For 6 crystals of space group F-43m that contain oxygen, the table gives the effective electron mass and band gap as calculated with WC in FLEUR. PBEsol supplies the relaxed structures on which these calculations rest.

| crystal | electron mass (mₑ) | band gap (eV) |
|---|---|---|
| ZnIn4CdO8 | 0.2 | 1.064 |
| MgIn4CdO8 | 0.2 | 1.406 |
| KCaZrTaO6 | 0.5 | 2.728 |
| MgZnGa4O8 | 0.3 | 2.808 |
| TiCO4 | 2.5 | 3.512 |
| MgZnAl4O8 | 0.4 | 4.432 |

MgZnAl4O8 has the largest band gap in the table, 4.432 eV, and ZnIn4CdO8 has the smallest band gap, 1.064 eV. Where the band gap is larger, the effective electron mass tends to be larger too. The tendency fails for MgZnGa4O8 against KCaZrTaO6: the band gap of MgZnGa4O8 is larger (2.808 eV versus 2.728 eV), and still its effective electron mass is smaller (0.3 mₑ versus 0.5 mₑ).